# Transverse speed of sound, density and shear modulus computed for crystals that contain molybdenum

This section treats 9 crystals that contain molybdenum. The table gives their transverse speed of sound, density and shear modulus, each computed with PET-OMAD-S in UPET 0.3.1.

| crystal | structure | transverse speed of sound (km/s) | density (g/cm³) | shear modulus (GPa) |
|---|---|---|---|---|
| Li6MoSiO8 | Pm | 3.54 | 2.901 | 36 |
| TiMo2N3 | P2/m | 3.05 | 8.046 | 75 |
| RuWMo2 | Heusler | 2.47 | 13.157 | 81 |
| ReMo | CsCl type | 2.39 | 15.625 | 89 |
| MgMoN2 | P-6m2 | 3.94 | 6.220 | 96 |
| Ti3MoN4 | P-6m2 | 5.57 | 6.469 | 201 |
| Nb2MoB6 | R-3m | 4.94 | 7.154 | 175 |
| Al2W5Mo | P-4m2 | 2.98 | 14.640 | 130 |
| TiVMo | Imma | 2.61 | 6.975 | 48 |

The density and the transverse speed of sound largely run against each other: where the density is higher, the transverse speed of sound is usually lower. Compare TiMo2N3 with TiVMo. The density of TiMo2N3 is higher (8.046 g/cm³ against 6.975 g/cm³), while its transverse speed of sound is higher (3.05 km/s against 2.61 km/s).

A comparison of Ti3MoN4 with Li6MoSiO8 gives one more exception. The density is higher for Ti3MoN4 (6.469 g/cm³) than for Li6MoSiO8 (2.901 g/cm³), but the transverse speed of sound is higher for Ti3MoN4 (5.57 km/s) than for Li6MoSiO8 (3.54 km/s). Among these crystals, ReMo has the highest density, 15.625 g/cm³, and Li6MoSiO8 the lowest, 2.901 g/cm³.